# Computed effective hole mass and density of selected crystals that contain tellurium

Listed here are 8 crystals that contain tellurium together with their effective hole mass and density. The values come from r2SCAN calculations run in VASP.

| crystal | structure | hole mass (mₑ) | density (g/cm³) |
|---|---|---|---|
| Sn2Pb2TeSeS2 | Pm | 0.129 | 6.705 |
| Zn5HgTe6 | Cm | 0.198 | 6.046 |
| Cd4HgTe2Se3 | Cm | 0.160 | 6.029 |
| Cd4Te2SeS | R3m | 0.232 | 5.454 |
| Cd4TeSeS2 | Cm | 0.322 | 5.232 |
| Mg3CdTe4 | P-43m | 0.398 | 4.235 |
| RbKTe3 | Cmc2_1 | 0.913 | 4.182 |
| Zr2TeS3 | C2 | 1.310 | 3.311 |

Of all entries, Zr2TeS3 shows the lowest density, 3.311 g/cm³, while Sn2Pb2TeSeS2 shows the highest, 6.705 g/cm³. Crystals with a larger effective hole mass tend to have a lower density. Compare Zn5HgTe6 with Cd4HgTe2Se3: the effective hole mass is 0.198 mₑ for Zn5HgTe6 and 0.160 mₑ for Cd4HgTe2Se3, so Zn5HgTe6 has the larger effective hole mass. Its density, however, is higher, 6.046 g/cm³ against 6.029 g/cm³. Of the crystals listed, 4 contain selenium. Their mean density is 5.855 g/cm³, compared with 4.444 g/cm³ for the others.